**Crystals of three elements: effective hole mass and minimum direct gap**

Here you find calculated effective hole mass and minimum direct gap for 12 crystals of three elements. The method is HLE17, and the program is VASP. Before these calculations, the structures were relaxed with a different method, r2SCAN. The mean atomic mass is taken from the formula. It is not a result of the calculations.

| crystal | structure | hole mass (mₑ) | mean atomic mass (u) | minimum direct gap (eV) |
|---|---|---|---|---|
| Zr2CN4 | P-3m1 | 3.2 | 35.8 | 2.655 |
| Ti2CN4 | P-3m1 | 2.0 | 23.4 | 1.494 |
| Hf2CN4 | P-3m1 | 1.5 | 60.7 | 3.058 |
| ZrSi4C5 | P3m1 | 0.6 | 26.4 | 1.206 |
| Sr2CaSe3 | P-3m1 | 0.6 | 75.4 | 3.646 |
| Ca2MgTe3 | P-3m1 | 0.5 | 81.2 | 3.015 |
| Al4AsP3 | Amm2 | 0.4 | 34.5 | 2.600 |
| B2PN | Pmc2_1 | 0.4 | 16.7 | 1.958 |
| Al4P3N | Amm2 | 0.4 | 26.9 | 0.482 |
| TaGaPt | half-Heusler | 0.1 | 148.6 | 0.421 |
| TaTlPt | half-Heusler | 0.1 | 193.5 | 0.408 |
| TaInPt | half-Heusler | 0.1 | 163.6 | 0.347 |

The minimum direct gap spans from 0.347 eV for TaInPt to 3.646 eV for Sr2CaSe3. As a rule, a larger minimum direct gap comes with a larger effective hole mass. There may be exceptions. Compare Ca2MgTe3 (minimum direct gap 3.015 eV, effective hole mass 0.5 mₑ) with Ti2CN4 (minimum direct gap 1.494 eV, effective hole mass 2.0 mₑ). Ca2MgTe3 has the larger minimum direct gap, yet the smaller effective hole mass. Sr2CaSe3 and Zr2CN4 are also an exception. Sr2CaSe3 has the larger minimum direct gap (3.646 eV against 2.655 eV). But its effective hole mass is smaller: 0.6 mₑ against 3.2 mₑ. Going down a group gives this series: TaGaPt 0.421 eV, TaInPt 0.347 eV, TaTlPt 0.408 eV. The minimum direct gap shows no steady rise or fall. Split the table into two groups. The 3 crystals that contain platinum have a mean minimum direct gap of 0.392 eV. The rest have a mean of 2.235 eV.